Volumes per atom of crystals that contain mercury

This table gathers calculated values of volumes per atom for 13 crystals that contain mercury. The calculations used r2SCAN and were run in VASP. Mean atomic masses are taken from the chemical formulas rather than from the calculations.

```
crystal,mean atomic mass (u),volume per atom (Å³)
MgHg3Se4 (Pm),118,28.8
Hg4TeSeS2 (Amm2),134,29.3
ZnCdHgSe3 (Cm),103,26.9
ZnHgTeS (R3m),106,27.1
Mg3HgF8 (P2/m),35,12.1
Hg3TeSeS (Imm2),140,30.3
CuAgHgSnTe4 (I-4),125,32.0
NaHg (CsCl type),112,24.7
Cd4HgTe5 (Imm2),129,35.3
Hg3SeS2 (R3),124,27.3
MgCdHg8Se10 (P3m1),127,29.3
Ag2HgGeTe3Se (Cm),119,30.7
LaHg (CsCl type),170,29.7
```

The volume per atom is largest for Cd4HgTe5 (35.3 Å³) and smallest for Mg3HgF8 (12.1 Å³). The volume per atom and the mean atomic mass broadly rise together: where the volume per atom is larger, the mean atomic mass is mostly higher. The trend does not hold for Ag2HgGeTe3Se and Hg4TeSeS2. Although Ag2HgGeTe3Se has the larger volume per atom (30.7 Å³ versus 29.3 Å³), its mean atomic mass of 119 u is lower than the 134 u of Hg4TeSeS2. On average, the volume per atom is 23.4 Å³ for the 3 crystals that contain magnesium and 29.3 Å³ for the others.